Below are maximum zone-centre phonon frequency without LO shift, minimum optical phonon frequency, Fermi velocity and mean nearest-neighbour distance for 6 crystals of space group I4/mmm that contain indium. All numbers come from HSE06 calculations run in the unnamed plane-wave code.

```json
[
  {"crystal": "V2In", "max. phonon at Γ, no LO shift (cm⁻¹)": 327.86, "min. optical phonon at Γ (cm⁻¹)": 165, "mean Fermi velocity (×10⁵ m/s)": 5.5, "mean nearest-neighbour distance (Å)": 2.61},
  {"crystal": "InNi3", "max. phonon at Γ, no LO shift (cm⁻¹)": 254.86, "min. optical phonon at Γ (cm⁻¹)": 155, "mean Fermi velocity (×10⁵ m/s)": 4.9, "mean nearest-neighbour distance (Å)": 2.57},
  {"crystal": "InNi2Cu", "max. phonon at Γ, no LO shift (cm⁻¹)": 240.51, "min. optical phonon at Γ (cm⁻¹)": 148, "mean Fermi velocity (×10⁵ m/s)": 9.9, "mean nearest-neighbour distance (Å)": 2.59},
  {"crystal": "Zr3In", "max. phonon at Γ, no LO shift (cm⁻¹)": 210.90, "min. optical phonon at Γ (cm⁻¹)": 114, "mean Fermi velocity (×10⁵ m/s)": 4.0, "mean nearest-neighbour distance (Å)": 3.08},
  {"crystal": "InCuPd2", "max. phonon at Γ, no LO shift (cm⁻¹)": 195.67, "min. optical phonon at Γ (cm⁻¹)": 119, "mean Fermi velocity (×10⁵ m/s)": 12.4, "mean nearest-neighbour distance (Å)": 2.74},
  {"crystal": "InCuAu2", "max. phonon at Γ, no LO shift (cm⁻¹)": 152.78, "min. optical phonon at Γ (cm⁻¹)": 66, "mean Fermi velocity (×10⁵ m/s)": 16.0, "mean nearest-neighbour distance (Å)": 2.85}
]
```

At 3.08 Å, the mean nearest-neighbour distance of Zr3In is the largest in the set, while InNi3 sits at the bottom with 2.57 Å. Crystals with a larger mean nearest-neighbour distance mostly have a lower minimum optical phonon frequency, though not in every case. Compare V2In with InNi3. The mean nearest-neighbour distance of V2In is 2.61 Å, that of InNi3 2.57 Å, and yet the minimum optical phonon frequency of V2In (165 cm⁻¹) is higher than that of InNi3 (155 cm⁻¹).